**Calculated band gap, density and volume per atom for crystals of space group P-42m**

In this experiment 7 crystals of space group P-42m were calculated with PBE in GPAW, and their band gap, density and volume per atom are set out below. The mean atomic mass is fixed by the composition and is not an outcome of the calculations.

<table>
<tr><th>crystal</th><th>band gap (eV)</th><th>density (g/cm³)</th><th>mean atomic mass (u)</th><th>volume per atom (Å³)</th></tr>
<tr><td>Ti4H5</td><td>0.00</td><td>3.994</td><td>22</td><td>9.077</td></tr>
<tr><td>Zn6BeCdS8</td><td>2.08</td><td>3.997</td><td>48</td><td>19.999</td></tr>
<tr><td>ZrTi3O8</td><td>2.43</td><td>4.802</td><td>30</td><td>10.455</td></tr>
<tr><td>ZrHf2TiS8</td><td>0.67</td><td>5.194</td><td>63</td><td>20.050</td></tr>
<tr><td>ScAl2GaN4</td><td>2.81</td><td>3.882</td><td>28</td><td>12.012</td></tr>
<tr><td>Ca2ZnCdO4</td><td>1.54</td><td>4.177</td><td>40</td><td>15.998</td></tr>
<tr><td>Li2HgI4</td><td>1.69</td><td>4.430</td><td>103</td><td>38.668</td></tr>
</table>

- Li2HgI4 shows the largest volume per atom in the table (38.668 Å³), Ti4H5 the smallest (9.077 Å³).
- The mean atomic mass and the volume per atom broadly go together: crystals whose mean atomic mass is higher mostly have a larger volume per atom.
- ZrTi3O8 and ScAl2GaN4 do not fit the pattern. With 30 u, ZrTi3O8 has a higher mean atomic mass than ScAl2GaN4 with 28 u, yet the volume per atom of ZrTi3O8 (10.455 Å³) is smaller than that of ScAl2GaN4 (12.012 Å³).
- Averaged over the 3 crystals that contain titanium, the volume per atom is 13.194 Å³, against 21.669 Å³ for the others.

PBE usually gives volumes slightly larger than measured, and hence densities slightly too low.